We use VASP 6.6.1 to calculate, with r2SCAN, the band gaps of 13 crystals of two elements. The table collects the results. The calculations start from crystal structures that PBE+D3(BJ) has already relaxed. Unlike the other columns, the mean atomic mass is not a calculated result but follows from the formula.

```
crystal            band gap (eV)  mean atomic mass (u)
PtO2 (CdI2 type)            1.57                 75.69
ZrO2 (CdI2 type)            4.40                 41.07
Y2Se3 (R-3m)                1.93                 82.95
Ga2S3 (P-3m1)               0.38                 47.13
CrO3 (Ama2)                 2.11                 25.00
TaS2 (Pa-3)                 0.00                 81.69
VS2 (CdI2 type)             0.00                 38.35
NiO2 (Fd-3m)                1.49                 30.23
SbBr3 (C2/m)                2.45                 90.37
SnSe2 (CdI2 type)           0.60                 92.22
ZnO (P4_2/mnm)              1.19                 40.69
Ga2Te3 (R-3m)               0.00                104.45
ZnO (P6_3/mmc)              1.06                 40.69
```

- The band gap does not follow the mean atomic mass in any clear way across these crystals.
- The mean atomic mass hardly separates ZrO2 (41.07 u) from ZnO (P4_2/mnm) (40.69 u), but the band gap does, with 4.40 eV against 1.19 eV.
- On average, the band gap is 0.13 eV for the 3 crystals that contain sulfur and 1.68 eV for the others.